**Table of ionisation energy and electron affinity for films with (001) faces that contain oxygen**

For 8 films with (001) faces that contain oxygen, the ionisation energy and electron affinity were calculated with PBEsol, using CP2K 2026.2. The table collects the results.

| crystal | crystal structure | film | ionisation energy (eV) | electron affinity (eV) |
|---|---|---|---|---|
| Ba2HfO4(001) | I4/mmm | 13.3 Å | 3.7 | 0.59 |
| Al2SiO5(001) | Cmcm | 4.5 Å | 5.3 | 2.48 |
| Ba2CuP2O8(001) | – | 13 Å, O at the surface | 5.6 | 4.04 |
| NaLiV2O6(001) | C2/c | 10.7 Å | 7.5 | 4.40 |
| LaBiO4(001) | – | 10 Å, O at the surface | 5.8 | 5.26 |
| La5Bi5Se2O18(001) | – | 10 Å, Se at the surface | 5.6 | 5.46 |
| NiWO4(001) | P2/c | 9.8 Å | 6.5 | 6.01 |
| GeO2(001) | rutile | 4.3 Å | 7.0 | 6.61 |

There is a tendency for the electron affinity to be larger in crystals whose ionisation energy is higher. NaLiV2O6(001) and La5Bi5Se2O18(001) go against the tendency. With 7.5 eV against 5.6 eV, the ionisation energy of NaLiV2O6(001) is higher, while its electron affinity, 4.40 eV, is smaller than that of La5Bi5Se2O18(001), 5.46 eV. Of all entries, NaLiV2O6(001) shows the highest ionisation energy and Ba2HfO4(001) the lowest ionisation energy.